Table of band gap, effective hole mass and volume per atom for crystals that contain phosphorus

The band gap, effective hole mass and volume per atom of 11 crystals that contain phosphorus follow. They were calculated with the unnamed code, using HISS. The mean atomic mass is not a calculated result. It follows from the formula.

| crystal | structure | band gap (eV) | hole mass (mₑ) | mean atomic mass (u) | volume per atom (Å³) |
|---|---|---|---|---|---|
| Na3P | ReO3 type | 1.08 | 1.36 | 25.0 | 41.1 |
| B4AsP3 | Cm | 1.96 | 0.32 | 26.4 | 11.9 |
| AlB3As2P2 | Fmm2 | 1.62 | 0.25 | 33.9 | 14.5 |
| Al3BAs2P2 | Fmm2 | 1.90 | 0.30 | 37.9 | 18.9 |
| Al2Ga4P3N3 | P3m1 | 0.56 | 0.33 | 39.0 | 15.0 |
| Al6SbAs4P | P3m1 | 1.46 | 0.29 | 51.2 | 23.2 |
| Al2Ga4As3P3 | P3m1 | 2.19 | 0.28 | 54.2 | 21.3 |
| Cu3P | ReO3 type | 1.60 | 0.68 | 55.4 | 21.2 |
| Cd2Ge2AsP3 | C2 | 1.90 | 0.21 | 67.2 | 22.7 |
| ZnGeSbP | I2_12_12_1 | 1.10 | 0.18 | 72.7 | 23.7 |
| Cd2Ge2As3P | C2 | 1.23 | 0.15 | 78.2 | 24.1 |

Na3P has the largest effective hole mass in the table, 1.36 mₑ. Cd2Ge2As3P has the smallest effective hole mass, 0.15 mₑ. The mean atomic mass and the effective hole mass tend to move in opposite directions. A higher mean atomic mass usually comes with a smaller effective hole mass.

Not every pair fits. For Cu3P the mean atomic mass is 55.4 u and the effective hole mass is 0.68 mₑ. For AlB3As2P2 they are 33.9 u and 0.25 mₑ. The effective hole mass of Cu3P is larger, although its mean atomic mass is higher. Crystals that contain arsenic: 7 entries, mean effective hole mass 0.26 mₑ. All others: mean effective hole mass 0.64 mₑ.